# Table of net spin moments per atom: crystals of four elements

Listed here are the net spin moments per atom of 8 crystals of four elements, as obtained from PBEsol calculations run in VASP. Structural relaxation was done beforehand, with PBE. Mind that the mean atomic mass is not calculated here. It is fixed by the chemical formula.

| crystal | structure | mean atomic mass (u) | net moment per atom (μB) |
|---|---|---|---|
| Mn3In2Co6Sb | P-3m1 | 72.5 | 1.197 |
| FeNiCuPd | Pmm2 | 71.1 | 1.026 |
| Mn3Ga2Co6Sb | P-3m1 | 65.0 | 1.176 |
| Mn3Al2Co6Sb | P-3m1 | 57.8 | 1.167 |
| VCo2MoSi2 | P-4m2 | 53.5 | 0.175 |
| CrFeNi2P2 | P-62m | 47.9 | 0.535 |
| Sr2TiRuO6 | I4/m | 42.0 | 0.203 |
| KLaCrO4 | I4mm | 42.0 | 0.286 |

If one sorts the crystals by mean atomic mass, the net spin moment per atom mostly increases along with it: a higher mean atomic mass tends to come with a larger net spin moment per atom. One exception is VCo2MoSi2. Its mean atomic mass is higher than that of KLaCrO4 (53.5 u against 42.0 u), and still its net spin moment per atom, at 0.175 μB, is smaller than that of KLaCrO4, at 0.286 μB.